Here we collect calculated band gap, ionisation energy and electron affinity for 9 films with (110) faces. The calculations used HSE06@PBE and were run in GPAW. All structures used here were first relaxed with PBEsol.

```
crystal       crystal structure    film  band gap (eV)  ionisation energy (eV)  electron affinity (eV)
Zn2GeO4(110)              I-42d   5.0 Å           4.13                    9.35                   5.218
LiF(110)              rock salt   9.9 Å           8.07                    8.98                   0.911
RbK2Cl3(110)             I4/mmm   9.5 Å           6.15                    7.15                   1.005
SiO2(110)                C222_1   8.7 Å           7.04                    9.64                   2.596
BeSe(110)           zinc blende   7.3 Å           3.43                    6.55                   3.121
HfC(110)            zinc blende   7.1 Å           1.03                    3.73                   2.695
YAl2N3(110)              Cmc2_1  15.0 Å           3.17                    4.57                   1.402
SnO2(110)              I4_1/amd   4.3 Å           2.83                    7.75                   4.915
MgSiN2(110)               I-42d  11.4 Å           4.00                    6.24                   2.236
```

The band gap and the ionisation energy tend to go together in this table: a larger band gap usually comes with a higher ionisation energy. The trend does not hold for MgSiN2(110) and SnO2(110). The band gap is 4.00 eV for MgSiN2(110) and 2.83 eV for SnO2(110), while the ionisation energy is 6.24 eV and 7.75 eV respectively, so the ionisation energy of MgSiN2(110) is lower. Of all the crystals listed, LiF(110) has the largest band gap, at 8.07 eV. The smallest value belongs to HfC(110), at 1.03 eV.